**Surface energy and minimum direct gap in films that contain selenium**

Calculations with r2SCAN in GPAW gave the surface energy and minimum direct gap of 11 films that contain selenium. The table shows the results.

```
crystal          crystal structure    film  surface energy (J/m²)  minimum direct gap (eV)
Zn2TeSe(11-20)                 R3m   6.2 Å                   0.35                     2.25
MgCd2Te2Se(010)                 Cm   9.0 Å                   0.32                     2.25
Cd2SeS(100)                 Pmn2_1   4.3 Å                   0.35                     2.36
PbSe(001)                rock salt  15.4 Å                   0.24                     0.99
Li2Se(110)            antifluorite   8.5 Å                   0.49                     3.68
GaTlSe2(100)                I4/mcm   8.0 Å                   0.20                     1.31
TlSe(101)                   I4/mcm   8.1 Å                   0.37                     1.35
GeSnTeSe(11-20)                R3m   6.3 Å                   0.35                     1.09
MgZn2Se3(010)                 Imm2  18.3 Å                   0.42                     2.48
Cd2TeSe(100)                P4/nmm   8.3 Å                   0.11                     1.31
ZnCdTeSe(11-20)                R3m   8.6 Å                   0.33                     1.91
```

In most cases, a larger minimum direct gap comes with a higher surface energy. An exception is MgCd2Te2Se(010). Its minimum direct gap of 2.25 eV is larger than the 1.09 eV of GeSnTeSe(11-20). Its surface energy of 0.32 J/m² is lower than the 0.35 J/m² of GeSnTeSe(11-20). Zn2TeSe(11-20) and TlSe(101) also break the trend. Zn2TeSe(11-20) has the larger minimum direct gap, 2.25 eV compared with 1.35 eV. But its surface energy, 0.35 J/m², is lower than the 0.37 J/m² of TlSe(101).